Calculations with PET-MAD-S 1.6 in UPET 0.3.1 gave the elastic constant C44 and mean nearest-neighbour distance shown below for 12 crystals of space group P-6m2. Mean atomic mass is derived from the formula, not from the calculations.

```
crystal      mean atomic mass (u)  C44 (GPa)  mean nearest-neighbour distance (Å)
Ti4AlInC2                    44.7        105                               2.3214
WMo3N4                       66.0        175                               2.1504
Na8Li3InPb4                  71.8          9                               3.1155
LiY6Sc                       73.2         12                               3.4649
TaNbCN                       75.0         86                               2.2234
Rb4PBr                       75.5          8                               3.3834
TiW2CN2                      75.9        203                               2.1612
LaMg2Te3F                    84.2         26                               2.8291
Ta4NbC5                      87.7         49                               2.2676
InCu2Sb                      90.9         38                               2.5958
Ge2Pb                       117.5         18                               2.5700
Ba2AuPtAs2                  136.1         28                               2.8524
```

The mean nearest-neighbour distance and the elastic constant C44 tend to move in opposite directions. Where the mean nearest-neighbour distance is larger, the elastic constant C44 is mostly lower. Compare Ba2AuPtAs2 and Ge2Pb. The mean nearest-neighbour distance is 2.8524 Å for Ba2AuPtAs2 and 2.5700 Å for Ge2Pb, and the elastic constant C44 is 28 GPa for Ba2AuPtAs2 and 18 GPa for Ge2Pb. The crystal with the larger mean nearest-neighbour distance thus has the higher elastic constant C44, against the tendency.